The table gives calculated formation energy and volume per atom for 10 crystals that contain zirconium. The calculations were done in the unnamed plane-wave code at the PBEsol level.

```json
[
  {"crystal": "Zr2Si3Ge5 (I-4m2)", "formation energy (eV/atom)": 0.284, "volume per atom (Å³)": 23.9},
  {"crystal": "Zr4In2BO (P-3m1)", "formation energy (eV/atom)": -0.970, "volume per atom (Å³)": 18.2},
  {"crystal": "Ba2SrZr3O9 (Pmm2)", "formation energy (eV/atom)": -3.362, "volume per atom (Å³)": 14.5},
  {"crystal": "Ba2ZrTiO6 (P4/mmm)", "formation energy (eV/atom)": -3.292, "volume per atom (Å³)": 13.5},
  {"crystal": "ZrTaC2 (P-6)", "formation energy (eV/atom)": -0.035, "volume per atom (Å³)": 13.1},
  {"crystal": "ZrTiPb2O6 (P4/mcc)", "formation energy (eV/atom)": -2.427, "volume per atom (Å³)": 13.0},
  {"crystal": "ZrNi3 (P6_3/mmc)", "formation energy (eV/atom)": -0.493, "volume per atom (Å³)": 12.6},
  {"crystal": "ZrHfTi2O8 (I-4m2)", "formation energy (eV/atom)": -3.238, "volume per atom (Å³)": 12.1},
  {"crystal": "Zr3Ta2MoC6 (P3m1)", "formation energy (eV/atom)": -0.709, "volume per atom (Å³)": 11.6},
  {"crystal": "ZrV3N4 (I4/mmm)", "formation energy (eV/atom)": -1.243, "volume per atom (Å³)": 9.4}
]
```

Comparing the volume per atom with the formation energy does not show a clear pattern for these crystals. Although ZrTaC2 and ZrTiPb2O6 are very close in volume per atom, at 13.1 Å³ and 13.0 Å³, their formation energies of −0.035 eV/atom and −2.427 eV/atom are far apart.